Using VASP with PBEsol, we calculated the formation energy, volume per atom and net spin moment per atom of 12 crystals that contain strontium, and the results are collected in the table.

| crystal | formation energy (eV/atom) | volume per atom (Å³) | net moment per atom (μB) |
|---|---|---|---|
| SrMn7O12 (Im-3) | -1.89 | 9.958 | 1.34 |
| BaSrMn2O6 (P4/mmm) | -2.29 | 11.369 | 0.60 |
| Sr3Ti2RuO9 (P-3m1) | -2.84 | 11.845 | 0.13 |
| Sr3Mn2O7 (I4/mmm) | -2.49 | 11.916 | 0.50 |
| SrRu2PbO6 (Fm-3m) | -1.45 | 12.085 | 0.34 |
| SrFe2O3 (Cmmm) | -1.62 | 12.753 | 0.94 |
| Sr2RuBiO6 (P4/mmm) | -1.77 | 13.938 | 0.20 |
| Ba3SrRu2O9 (P-3m1) | -2.15 | 14.163 | 0.05 |
| SrScFe4Ge4 (C2/m) | -0.35 | 15.716 | 0.44 |
| Sr2IrS2O2 (I4/mmm) | -1.60 | 17.241 | 0.10 |
| Ba3Sr3Co2N6 (P-6) | -0.56 | 20.036 | 0.19 |
| SrEuSi3Ge (Imm2) | -0.52 | 21.525 | 1.13 |

Sorting by formation energy shows a tendency: the higher the formation energy, the larger the volume per atom, with some departures. For SrMn7O12 (formation energy -1.89 eV/atom, volume per atom 9.958 Å³) and Sr3Mn2O7 (formation energy -2.49 eV/atom, volume per atom 11.916 Å³), the tendency fails: the higher formation energy belongs to SrMn7O12, yet its volume per atom is smaller. SrEuSi3Ge has the largest volume per atom in the table, at 21.525 Å³, and SrMn7O12 the smallest, at 9.958 Å³.